Minimum optical phonon frequency, lattice parameter a, band gap and lattice parameter b of crystals of space group P2_1/c that contain sulfur

The table holds calculated minimum optical phonon frequency, lattice parameter a, band gap and lattice parameter b of 7 crystals of space group P2_1/c that contain sulfur. Method: PBEsol. Program: VASP.

```
crystal    min. optical phonon at Γ (cm⁻¹)  a (Å)  band gap (eV)  b (Å)
RuAsS                                138.3  5.886            1.0  5.872
OsAsS                                130.5  5.925            1.2  5.897
IrCS4                                 73.9  6.939            0.0  5.672
Ca2ZrSnS6                             37.2  6.507            0.7  6.996
HfS2                                  74.2  5.976            0.7  6.305
ZrS2                                  77.7  6.044            0.5  6.346
RbHSO4                                31.1  7.811            5.6  5.699
```

RuAsS has the highest minimum optical phonon frequency in the table, 138.3 cm⁻¹. The lowest minimum optical phonon frequency belongs to RbHSO4, with 31.1 cm⁻¹. Where the minimum optical phonon frequency is higher, the lattice parameter a is mostly smaller. IrCS4 does not follow this. Its minimum optical phonon frequency is higher than that of Ca2ZrSnS6, 73.9 cm⁻¹ against 37.2 cm⁻¹. Yet its lattice parameter a is larger: 6.939 Å against 6.507 Å.